Calculated change in volume per atom and gap between filled and empty levels for tin-doped crystals that contain sulfur

The rows hold 11 tin-doped crystals that contain sulfur. Their change in volume per atom and gap between filled and empty levels are calculated values, obtained with r2SCAN in the unnamed plane-wave code.

| crystal | crystal structure | defect | change in volume (%) | gap between filled and empty levels (eV) |
|---|---|---|---|---|
| PbS | rock salt | Sn-doped, cell of 32 atoms | 0.917 | 0.000 |
| AlIn3S6 | R3 | Sn-doped, cell of 40 atoms | 2.456 | 0.000 |
| InS | Pnnm | Sn-doped, cell of 32 atoms | -0.958 | 0.000 |
| In2HgS4 | I4_1/amd | Sn-doped, cell of 28 atoms | 0.901 | 0.000 |
| ZrP2S6 | P4_2/m | Sn-doped, cell of 36 atoms | 3.655 | 0.000 |
| BaLaAlS4 | P2_1/m | Sn-doped, cell of 28 atoms | 2.550 | 0.391 |
| PbSb2S3O3 | Cm | Sn-doped, cell of 27 atoms | 0.650 | 0.535 |
| Ag2GeS3 | Cmc2_1 | Sn-doped, cell of 36 atoms | 1.520 | 0.857 |
| MgPb5Se4S2 | C2/m | Sn-doped, cell of 48 atoms | -0.236 | 0.893 |
| ZnS | zinc blende | Sn-doped, cell of 32 atoms | 3.638 | 1.469 |
| BeAg2SiS4 | I-4 | Sn-doped, cell of 40 atoms | 2.126 | 2.185 |

The gap between filled and empty levels does not follow the change in volume per atom in any clear way. The change in volume per atom of Sn-doped ZrP2S6 is 3.655 %, that of Sn-doped ZnS is 3.638 %, nearly the same. The gap between filled and empty levels is 0.000 eV for Sn-doped ZrP2S6 but 1.469 eV for Sn-doped ZnS. Split the table. The 3 crystals that contain indium average 0.000 eV in gap between filled and empty levels, the remaining ones 0.791 eV.